Computed band gaps for crystals of space group P31m

This table gives calculated values, not measured ones: the band gaps of 7 crystals of space group P31m, obtained with PBEsol in GPAW. A relaxation with PBE precedes these calculations and supplies the crystal structures. The calculations do not produce the mean atomic mass. It comes directly from the chemical formula. PBEsol usually gives band gaps below the measured values.

```json
[
  {"crystal": "Al5GaSb6", "mean atomic mass (u)": 77.9, "band gap (eV)": 0.7},
  {"crystal": "Al3GaIn2P6", "mean atomic mass (u)": 47.2, "band gap (eV)": 1.4},
  {"crystal": "ZnCd5S6", "mean atomic mass (u)": 68.3, "band gap (eV)": 1.0},
  {"crystal": "Al5GaN6", "mean atomic mass (u)": 24.1, "band gap (eV)": 3.6},
  {"crystal": "Al5GaAs6", "mean atomic mass (u)": 54.5, "band gap (eV)": 1.3},
  {"crystal": "Al5GaP6", "mean atomic mass (u)": 32.5, "band gap (eV)": 1.6},
  {"crystal": "Zn5CdS6", "mean atomic mass (u)": 52.6, "band gap (eV)": 1.7}
]
```

The largest band gap belongs to Al5GaN6 (3.6 eV), the smallest to Al5GaSb6 (0.7 eV). Crystals with a larger band gap mostly have a lower mean atomic mass. Counter to this tendency, the mean atomic mass of Zn5CdS6 (52.6 u) is higher than that of Al3GaIn2P6 (47.2 u), even though the band gap of Zn5CdS6 is larger (1.7 eV vs 1.4 eV). In the series Al5GaN6 3.6 eV, Al5GaP6 1.6 eV, Al5GaAs6 1.3 eV, Al5GaSb6 0.7 eV, one element moves down its group from entry to entry, and the band gap decreases every time.